Results for crystals that contain zirconium: effective electron mass and band gap

The table lists effective electron mass and band gap for 11 crystals that contain zirconium. We compute all values with GLLB-SC in GPAW. The structures come from an earlier relaxation with r2SCAN, a different method from the one used here.

| crystal | structure | electron mass (mₑ) | band gap (eV) |
|---|---|---|---|
| ZrSi3O8 | Fmm2 | 0.969 | 8.929 |
| ZrHf3O8 | P-42m | 1.168 | 7.678 |
| Zr3HfO8 | P-4m2 | 1.119 | 7.288 |
| Zr3SiO8 | P-43m | 3.452 | 7.006 |
| BaZrO3 | cubic perovskite | 0.583 | 6.188 |
| Zr2HfTiO8 | P2 | 1.250 | 5.457 |
| PbZrO3 | cubic perovskite | 0.341 | 4.656 |
| Zr2Pb4Sb2O13 | Imm2 | 0.401 | 3.354 |
| ZrSnSe4 | I-4 | 0.620 | 1.964 |
| Zr2Hf2SeS7 | Cm | 0.371 | 1.366 |
| ZrHfSn2S8 | C2/m | 0.269 | 1.295 |

- We see a general tendency for a larger band gap to go with a larger effective electron mass.
- ZrSi3O8 and Zr3SiO8 do not fit the tendency. With the larger band gap (8.929 eV against 7.006 eV), ZrSi3O8 still has the smaller effective electron mass (0.969 mₑ against 3.452 mₑ).
- The band gap is largest for ZrSi3O8 (8.929 eV) and smallest for ZrHfSn2S8 (1.295 eV).
- Averaged over the 8 crystals that contain oxygen, the band gap is 6.319 eV, against 1.542 eV for the rest.